What you see in the table are the formation energy, volume per atom and Young's modulus of 17 crystals that contain indium, calculated with SevenNet-l3i5 using SevenNet. Unlike the other columns, the mean atomic mass is fixed by the formula alone.

```
crystal       structure  formation energy (eV/atom)  volume per atom (Å³)  mean atomic mass (u)  Young's modulus (GPa)
InCdSbSe            R3m                       -0.38                 33.64                   107                  34.91
Al2In3Sb3As2       Imm2                       -0.20                 31.18                    91                  47.09
In6As4PN           Pmm2                       -0.12                 26.26                    86                  63.55
La2ScIn9          P-3m1                       -0.44                 26.18                   113                  36.34
Al2Ga2InAs5        Imm2                       -0.38                 24.91                    68                  75.22
Al3In2As3P2         R3m                       -0.40                 24.71                    60                  81.19
GaInAsN            P3m1                       -0.07                 19.65                    68                  65.00
Nb6InPt           P-4m2                       -0.20                 18.25                   108                 123.69
In8PN7               Cm                        0.08                 17.17                    65                 107.70
Zr3Ti3In2C2        Pmmm                       -0.60                 17.13                    67                 147.48
Y6GaInN8           C2/m                       -1.24                 13.98                    52                 204.95
ZnIn4CdO8         F-43m                       -1.48                 13.91                    55                 133.26
ScInSiGeO7           P1                       -2.39                 12.64                    34                 143.14
Ga4InN5            Imm2                       -0.36                 12.55                    46                 204.32
Sc3InN4            Cmmm                       -1.37                 11.95                    38                 266.95
ZnAlInO4           Imma                       -2.01                 11.52                    39                 187.91
InB3N4             P3m1                       -0.30                  8.00                    25                 309.98
```

If you sort by volume per atom, the Young's modulus tends to drop as you go along. It is a tendency, not a strict rule. Not every pair fits. For Zr3Ti3In2C2 the volume per atom is 17.13 Å³ and for ZnIn4CdO8 it is 13.91 Å³, so Zr3Ti3In2C2 is ahead there. Its Young's modulus, however, is higher: 147.48 GPa for Zr3Ti3In2C2, 133.26 GPa for ZnIn4CdO8.